## Films that contain indium: band gap, ionisation energy and surface energy

For 7 films that contain indium, the table reports the band gap, ionisation energy and surface energy, computed at the PBE level in the unnamed code.

\begin{tabular}{lrrrrr}
\hline
crystal & crystal structure & film & band gap (eV) & ionisation energy (eV) & surface energy (J/m²) \\
\hline
In2O3(0001) & R-3c & 14.8 Å & 1.2 & 6.310 & 1.032 \\
InSb(110) & zinc blende & 14.1 Å & 0.4 & 4.521 & 0.351 \\
GaIn2As2N(100) & Imm2 & 5.9 Å & 0.7 & 4.867 & 0.408 \\
AlInSbAs(11-20) & P3m1 & 10.9 Å & 0.8 & 4.956 & 0.424 \\
AlGaInAs3(010) & Imm2 & 8.3 Å & 1.1 & 5.004 & 0.550 \\
InHO2(100) & Pmn2\_1 & 16.7 Å & 1.5 & 6.418 & 1.095 \\
GaInBAs3(11-20) & P3m1 & 5.9 Å & 0.2 & 4.811 & 0.324 \\
\hline
\end{tabular}

Without exception, ranking the crystals by the surface energy reproduces their ranking by the band gap. Of the crystals listed, 4 contain arsenic. Their mean surface energy is 0.426 J/m², against 0.826 J/m² for the remainder.